Minimum direct gap, elastic constant C12 and elastic constant C33 of crystals of space group P6_3/mmc: calculated values

In the table that follows, 16 crystals of space group P6_3/mmc are listed together with their minimum direct gap, elastic constant C12 and elastic constant C33. These values were not measured but calculated, with PBEsol in Quantum ESPRESSO 7.5. The mean atomic mass was not a result of the calculations. It followed directly from the formula.

| crystal | minimum direct gap (eV) | mean atomic mass (u) | C12 (GPa) | C33 (GPa) |
|---|---|---|---|---|
| KLiTe | 2.4 | 58 | 13 | 21.6 |
| Li3P | 2.1 | 13 | 22 | 106.3 |
| MgI2 | 1.6 | 93 | 23 | 81.0 |
| MgBr2 | 2.6 | 61 | 30 | 111.0 |
| KZnAs | 0.4 | 60 | 32 | 41.5 |
| MgCl2 | 3.8 | 32 | 37 | 143.0 |
| NaNbSe2 | 1.2 | 68 | 40 | 114.2 |
| LiTaSe2 | 1.5 | 86 | 42 | 111.1 |
| LiNbS2 | 1.6 | 41 | 54 | 135.2 |
| MgF2 | 5.7 | 21 | 73 | 327.3 |
| ScAuO2 | 1.9 | 68 | 77 | 388.1 |
| AlInS3 | 1.1 | 48 | 84 | 162.5 |
| GaCuO2 | 1.7 | 41 | 89 | 504.7 |
| KTaO2 | 1.0 | 63 | 107 | 299.2 |
| NaTaO2 | 1.4 | 59 | 113 | 262.5 |
| ZnMoN2 | 1.5 | 47 | 202 | 481.4 |

The values of the elastic constant C12 spanned the range between KLiTe, with 13 GPa, and ZnMoN2, with 202 GPa. In most cases, a crystal with a higher elastic constant C12 than another also had a higher elastic constant C33. An exception was found in NaTaO2 and ScAuO2. Although the elastic constant C12 was higher for NaTaO2 (113 GPa) than for ScAuO2 (77 GPa), the elastic constant C33 of NaTaO2 was lower: 262.5 GPa against 388.1 GPa.